Films with (10-10) faces: mean nearest-neighbour distance and surface energy

The table lists 12 films with (10-10) faces with their mean nearest-neighbour distance and surface energy. All values were calculated with CHGNet 0.3.0 in the chgnet package.

| crystal | crystal structure | film | mean nearest-neighbour distance (Å) | surface energy (J/m²) |
|---|---|---|---|---|
| ZrTi2C3(10-10) | P-3m1 | 5.5 Å | 2.04 | 2.83 |
| HfFeGe(10-10) | P-62m | 5.6 Å | 2.51 | 1.60 |
| AlN(10-10) | P6_3/mmc | 14.3 Å | 1.89 | 1.36 |
| CoPdO2(10-10) | R-3m | 5.8 Å | 1.90 | 0.91 |
| TiPdGe(10-10) | P-62m | 7.6 Å | 2.56 | 0.86 |
| VP(10-10) | NiAs type | 5.4 Å | 2.38 | 0.65 |
| CrSb(10-10) | NiAs type | 10.4 Å | 2.73 | 0.57 |
| FeSb(10-10) | NiAs type | 10.3 Å | 2.54 | 0.55 |
| Al(10-10) | hcp | 4.9 Å | 2.79 | 0.46 |
| FeTe(10-10) | NiAs type | 3.6 Å | 2.63 | 0.41 |
| KAu2(10-10) | P6_3/mmc | 10.0 Å | 3.00 | 0.14 |
| MnPdTe2(10-10) | P-3m1 | 7.1 Å | 2.75 | 0.13 |

- The largest value of the surface energy is 2.83 J/m², for ZrTi2C3(10-10). The smallest is 0.13 J/m², for MnPdTe2(10-10).
- As a rule, a larger mean nearest-neighbour distance comes with a lower surface energy. The trend is clear but not strict.
- ZrTi2C3(10-10) and AlN(10-10) form an exception. The mean nearest-neighbour distance of ZrTi2C3(10-10) is 2.04 Å, against 1.89 Å for AlN(10-10). The surface energy of ZrTi2C3(10-10) is 2.83 J/m², which is higher than the 1.36 J/m² of AlN(10-10).